Calculated ionisation energy, minimum direct gap, electron affinity and surface energy, films that contain nitrogen

I computed ionisation energy, minimum direct gap, electron affinity and surface energy for 16 films that contain nitrogen with LDA, using Quantum ESPRESSO. The results are in the table.

| crystal | crystal structure | film | ionisation energy (eV) | minimum direct gap (eV) | electron affinity (eV) | surface energy (J/m²) |
|---|---|---|---|---|---|---|
| NaCNO(11-20) | R3m | 3.5 Å | 6.855 | 5.1 | 1.915 | 0.3 |
| SiGeN2O(010) | Cc | 5.6 Å | 6.621 | 2.1 | 4.604 | 2.1 |
| Ge3N4(0001) | P6_3/m | 4.6 Å | 6.393 | 0.5 | 5.873 | 2.5 |
| GaAlN2(11-20) | P3m1 | 6.2 Å | 6.088 | 2.3 | 3.792 | 2.3 |
| GaN(110) | zinc blende | 6.3 Å | 6.082 | 1.8 | 4.377 | 2.1 |
| Al2PN(11-20) | P3m1 | 3.4 Å | 5.951 | 2.7 | 3.340 | 0.6 |
| LiSi2N3(110) | Cmc2_1 | 13.7 Å | 5.838 | 3.8 | 2.212 | 2.0 |
| ZnGeN2(100) | Pna2_1 | 8.1 Å | 5.776 | 1.2 | 4.659 | 1.9 |
| GaInAsN(11-20) | R3m | 3.7 Å | 5.625 | 1.9 | 3.894 | 0.7 |
| InN(11-20) | wurtzite | 5.3 Å | 5.476 | 0.4 | 5.126 | 1.7 |
| Ga3As2N(11-20) | P3m1 | 5.6 Å | 5.256 | 0.7 | 4.664 | 0.6 |
| In3As2N(11-20) | P3m1 | 8.0 Å | 5.191 | 0.6 | 4.685 | 0.4 |
| ScAlN2(11-20) | R3m | 6.5 Å | 4.600 | 2.0 | 2.556 | 1.7 |
| Sc2InN3(11-20) | P3m1 | 3.4 Å | 4.348 | 1.5 | 2.906 | 1.6 |
| YSc2AlN4(11-20) | R3m | 4.7 Å | 3.823 | 1.2 | 2.666 | 2.7 |
| Sc2AlN3(001) | Cmcm | 4.3 Å | 3.770 | 1.0 | 2.776 | 1.3 |

The surface energy ranges from 0.3 J/m² for NaCNO(11-20) to 2.7 J/m² for YSc2AlN4(11-20). The surface energy and the ionisation energy show no clear connection here. I split the table: 3 crystals contain arsenic, with a mean surface energy of 0.6 J/m². The rest have a mean of 1.8 J/m².